### Data brief: elastic constant C12, Debye temperature and elastic constant C13 of crystals that contain oxygen

The table lists the elastic constant C12, Debye temperature and elastic constant C13 of 15 crystals that contain oxygen, calculated with WC in SIESTA 5.4.2.

| crystal | structure | C12 (GPa) | elastic Debye temperature (K) | C13 (GPa) |
|---|---|---|---|---|
| NiO | P4_2/mmc | 112.3 | 414.79 | 183 |
| SnO2 | rutile | 158.9 | 484.63 | 135 |
| ScInCu2O4 | P-3m1 | 75.2 | 357.96 | 107 |
| ScGaO3 | R-3c | 161.3 | 582.83 | 99 |
| SnO | rock salt | 87.4 | 280.76 | 98 |
| AlFeBi2O6 | R3 | 136.0 | 414.21 | 71 |
| Ba2ZrPbO6 | P4/mmm | 100.2 | 450.43 | 69 |
| Mg3SeO2 | P-3m1 | 96.5 | 504.70 | 66 |
| Pb2SO | R-3m | 60.9 | 235.03 | 64 |
| Mg3SO2 | P-3m1 | 72.3 | 719.23 | 53 |
| CaFeO2 | P4/mmm | 98.1 | 617.34 | 51 |
| BaLi2O2 | I4_1/amd | 23.6 | 371.20 | 50 |
| BaO | NiAs type | 69.0 | 281.26 | 39 |
| SrO | NiAs type | 73.5 | 408.78 | 34 |
| GeO2 | P3_121 | 28.5 | 300.25 | 27 |

Crystals with a higher elastic constant C12 mostly had a higher elastic constant C13 as well. Ba2ZrPbO6 and ScInCu2O4 went against this tendency. Ba2ZrPbO6 had the higher elastic constant C12 (100.2 GPa against 75.2 GPa), yet its elastic constant C13 (69 GPa) was lower than that of ScInCu2O4 (107 GPa). The highest elastic constant C13 in the table belonged to NiO (183 GPa), the lowest to GeO2 (27 GPa). Some of the crystals here exist only on paper, and the calculations did not indicate which of them can be made.